Crystals that contain cobalt: formation energy and mean nearest-neighbour distance

Given below are formation energy and mean nearest-neighbour distance of 15 crystals that contain cobalt, as calculated with MACE-MPA-0 using MACE.

```
crystal            formation energy (eV/atom)  mean nearest-neighbour distance (Å)
Al2CoIr (Heusler)                       −0.78                                2.554
Co5Ir3Si8 (Cm)                          −0.58                                2.324
TiAl2Co2 (I4mm)                         −0.49                                2.494
Co6Ni2Si3Ge (Pm)                        −0.41                                2.321
CoReP (Pnma)                            −0.38                                2.205
CaCdCoAs2 (I-4m2)                       −0.27                                2.734
Co2Si5 (P4/mmm)                         −0.24                                2.352
Ta3Co2Mo (Fmm2)                         −0.20                                2.552
CoPtB2 (Pmn2_1)                         −0.13                                1.942
Nb3Co7Mo3 (R3m)                         −0.13                                2.484
TiCo (R-3m)                             −0.08                                2.543
CoNi2Cu3Sn2 (Pm)                        −0.02                                2.604
CoAuSe2 (R3m)                           −0.01                                2.344
CoCuPd (P3m1)                            0.11                                2.563
Co4Cu5Si3 (P-43m)                        0.18                                2.333
```

At 2.734 Å, the mean nearest-neighbour distance of CaCdCoAs2 is the largest in the table. The smallest is that of CoPtB2, at 1.942 Å. The formation energy and the mean nearest-neighbour distance appear unrelated here.